## Calculated minimum optical phonon frequency, Young's modulus and volume per atom of crystals that contain bromine

For this part of the work we calculated the minimum optical phonon frequency, Young's modulus and volume per atom of 12 crystals that contain bromine, using SevenNet-0+D3(BJ) as implemented in SevenNet, and the results are collected in the table below.

```
crystal      structure  min. optical phonon at Γ (cm⁻¹)  Young's modulus (GPa)  volume per atom (Å³)
Sc2H3Br3           R32                               87                   68.6                16.473
Ti2BrN2F          Pmm2                               61                   78.6                14.637
Ti2BrN2Cl         Pmm2                               59                   67.1                17.066
Bi4BrCl3O4        Amm2                               59                   64.0                19.123
MgGeBr6             R3                               51                   15.0                29.430
Mg2Br3Cl          P2/m                               44                   23.5                25.810
Sc2I3Br3            R3                               41                   16.2                34.407
C5Br4           P2_1/c                               19                   10.3                21.504
TaSbBr8           P2/m                              -25                   15.9                31.408
Cs3Na3Br2O2       Fmmm                              -50                   33.5                28.726
GaSBr             Pmmn                              -54                   40.8                23.468
LiInBr4           Cmmm                              -74                   25.0                28.097
```

The table suggests that a larger volume per atom goes, more often than not, with a lower Young's modulus. This tendency does not hold everywhere. Cs3Na3Br2O2 has a larger volume per atom than C5Br4 (28.726 Å³ against 21.504 Å³), yet its Young's modulus of 33.5 GPa is higher than the 10.3 GPa of C5Br4. Among these crystals, Ti2BrN2F has the highest Young's modulus, at 78.6 GPa, while C5Br4 has the lowest, at 10.3 GPa.

For the phonon frequencies collected here, a negative number marks an imaginary frequency. When one appears, the structure in this form is not a stable one.